Minimum direct gaps in a set of crystals that contain strontium

Below are minimum direct gaps for 6 crystals that contain strontium. They come from calculations with rev-vdW-DF2, carried out in CP2K 2026.2. Structural relaxation was done beforehand with PBEsol. The mean atomic mass column comes from the formulas, not from the calculations.

\begin{tabular}{lrr}
\hline
crystal & minimum direct gap (eV) & mean atomic mass (u) \\
\hline
BaSrTi2O6 (P4/mmm) & 2.050 & 41.7 \\
Sr2HfTiO6 (P4mm) & 2.742 & 49.8 \\
Sr2TaAlO6 (I4/m) & 3.731 & 47.9 \\
Sr2TaInO6 (I4/m) & 4.253 & 56.7 \\
Sr2TiSnO6 (Fm-3m) & 3.148 & 43.8 \\
BaSrHf2O6 (P4/mmm) & 4.053 & 67.8 \\
\hline
\end{tabular}

Crystals with a larger minimum direct gap tend to have a higher mean atomic mass as well, though not in every case. For Sr2TaAlO6 and Sr2HfTiO6 the order is different: Sr2TaAlO6 has the larger minimum direct gap (3.731 eV versus 2.742 eV), while its mean atomic mass (47.9 u) is lower than that of Sr2HfTiO6 (49.8 u). Sr2TaInO6 has the largest minimum direct gap here, at 4.253 eV, and BaSrTi2O6 the smallest, at 2.050 eV.